Calculated band gaps across crystals that contain selenium

Using CP2K 2026.2 with optB88-vdW, we calculated the band gaps of 9 crystals that contain selenium, and the results are collected in the table. Geometries come from an earlier relaxation with PBE. Values of mean atomic mass follow from the formula alone.

| crystal | mean atomic mass (u) | band gap (eV) |
|---|---|---|
| LaPd3Se4 (Pm-3n) | 97 | 0.00 |
| In2Pt10SeC (Pmmm) | 162 | 0.00 |
| CoAuSe2C2 (Pc) | 73 | 0.00 |
| LaNbSe4 (I4_1/a) | 91 | 0.73 |
| Ge6Te3Se2S (C2) | 84 | 0.21 |
| LiGaSe2 (R3m) | 59 | 0.00 |
| BiSeCl (Pnma) | 108 | 1.55 |
| Pb2SeS (R-3m) | 131 | 0.41 |
| Ge2SnTeSe2 (P3m1) | 92 | 0.48 |

Between band gap and mean atomic mass, the table shows no evident link.